# Computed band gaps for a set of crystals that contain silicon

Values of band gaps are given for 8 crystals that contain silicon. They were obtained from WC calculations run in GPAW. The geometries were taken from a prior relaxation with PBEsol. The mean atomic mass is not a calculated result. It follows from the chemical formula.

<table>
<tr><th>crystal</th><th>structure</th><th>mean atomic mass (u)</th><th>band gap (eV)</th></tr>
<tr><td>CoPt2Si6</td><td>Immm</td><td>68.6</td><td>0.00</td></tr>
<tr><td>ZrTiSi2</td><td>Pmn2_1</td><td>48.8</td><td>0.00</td></tr>
<tr><td>HfSi5Ge3C3</td><td>Pm</td><td>47.7</td><td>0.00</td></tr>
<tr><td>NbCrSiC</td><td>R3m</td><td>46.2</td><td>0.00</td></tr>
<tr><td>ZnCu2SiS4</td><td>Pmn2_1</td><td>43.6</td><td>1.35</td></tr>
<tr><td>Si3Ge3N8</td><td>Pm</td><td>29.6</td><td>3.28</td></tr>
<tr><td>Si5SnC6</td><td>Cm</td><td>27.6</td><td>0.83</td></tr>
<tr><td>SiO2</td><td>Cc</td><td>20.0</td><td>5.76</td></tr>
</table>

Mean band gap: 0.28 eV for the 3 crystals that contain carbon, 2.08 eV for the rest. A larger band gap mostly goes with a lower mean atomic mass in these crystals. An exception is ZnCu2SiS4: its band gap is larger than that of Si5SnC6 (1.35 eV against 0.83 eV), yet its mean atomic mass is higher (43.6 u against 27.6 u).